Data set: maximum atomic spin moment and density of states near the Fermi level of crystals with the rock-salt structure

This data set contains 8 crystals with the rock-salt structure. For each, VASP with LDA provides the calculated maximum atomic spin moment and density of states near the Fermi level.

| crystal | max. spin moment of an atom (μB) | DOS within 0.2 eV of the Fermi level (states/eV per atom) |
|---|---|---|
| FeSi | 0.000 | 0.8 |
| CeTe | 0.669 | 3.7 |
| CoO | 1.740 | 1.9 |
| ErAs | 2.582 | 5.8 |
| DyAs | 4.740 | 7.5 |
| SmBi | 5.344 | 6.0 |
| SmTe | 5.541 | 5.0 |
| GdN | 6.805 | 0.1 |

GdN has the largest maximum atomic spin moment in the table, at 6.805 μB, and FeSi has the smallest, at 0.000 μB. In these data, the maximum atomic spin moment does not follow the density of states near the Fermi level in any clear way.